## Formation energy and lattice parameter b of crystals of space group Immm that contain silicon: calculated values

For 7 crystals of space group Immm that contain silicon, the formation energy and lattice parameter b were calculated with r2SCAN+rVV10, using the unnamed code, and are listed below.

```
crystal	formation energy (eV/atom)	b (Å)
CoIr2Si6	-0.48	5.751
Si3GeSn4O16	-2.21	6.433
SiGeSn2O8	-2.10	6.414
Ir3SiO8	-1.40	6.240
CoNi2Si6	-0.43	5.326
SnSiO4	-2.31	6.368
SiGe3Sn4O16	-1.99	6.492
```

The lattice parameter b is largest for SiGe3Sn4O16, at 6.492 Å, and smallest for CoNi2Si6, at 5.326 Å. Ordering the crystals by lattice parameter b shows that the formation energy is generally lower where the lattice parameter b is larger. Compared with SnSiO4, SiGe3Sn4O16 has a larger lattice parameter b (6.492 Å against 6.368 Å) but a formation energy that is higher (−1.99 eV/atom against −2.31 eV/atom). This pair runs against the tendency. A mean lattice parameter b of 6.427 Å is found for the 4 crystals that contain tin, compared with 5.772 Å for the rest. Some of these crystals exist only on paper. Calculations like these do not show which of them can be made.